The calculations used GLLB-SC as implemented in GPAW 26.7.0. They were carried out for 9 crystals of three elements. The table gives the resulting band gaps. The crystal structures had been relaxed with PBEsol before these calculations. The column of mean atomic mass was not calculated. It is derived from each formula.

```
crystal,band gap (eV),mean atomic mass (u)
NaBH4 (P4_2/nmc),10.34,6.3
ScAlN2 (R-3m),2.33,25.0
CaTiO3 (cubic perovskite),4.06,27.2
CdSO4 (I-4),6.91,34.7
TiSnO4 (P6_3),6.85,38.4
Mg5Cd3S8 (P222),4.39,44.7
Hf2SN2 (P-3m1),2.03,83.4
Al2InSb3 (P3m1),1.47,89.0
NbCoPb (half-Heusler),1.47,119.7
```

The table shows a tendency. A higher mean atomic mass usually comes with a smaller band gap. TiSnO4 and ScAlN2 go against this tendency. TiSnO4 has the higher mean atomic mass, 38.4 u against 25.0 u. Yet its band gap is larger, 6.85 eV against 2.33 eV.